For 16 crystals of space group Pm I ran PBEsol calculations in VASP 6.6.1. The table shows the resulting volume per atom, formation energy and density.

```
crystal        volume per atom (Å³)  formation energy (eV/atom)  density (g/cm³)
Si7C9                          9.98                      0.3949              3.2
Al2GaInSe2S4                  23.90                     -0.7297              3.6
Mg3Cd3Te4S2                   30.12                     -0.6890              4.5
Al3GaInB3N8                    9.24                     -0.8615              4.6
Ge2Sn2SeS3                    22.28                     -0.3432              5.2
K2NaTaNb2O9                   12.62                     -2.6649              5.4
Zn7HgTe8                      28.72                     -0.3599              6.1
Ti2PtMoSi4                    14.64                     -0.5487              7.1
ZrHfTiPdSi4                   15.70                     -0.6976              7.1
MnCoNi2B4                      7.75                     -0.4218              7.3
Hg2Pb2Te3Se                   32.99                     -0.2222              8.0
HfTi2IrSi4                    14.76                     -0.6985              8.1
CoNi2PtSi2Ge2                 13.15                     -0.4928              9.0
Ni3Cu3Sn2                     13.04                     -0.1329              9.6
Ni4Pt4Si5Ge3                  13.88                     -0.5821             10.3
CaHfCu7Hg3                    16.28                     -0.0308             10.8
```

The formation energy tells you little about the volume per atom in this table. I don't see a consistent pattern. I get the largest volume per atom for Hg2Pb2Te3Se, 32.99 Å³, and the smallest volume per atom for MnCoNi2B4, 7.75 Å³.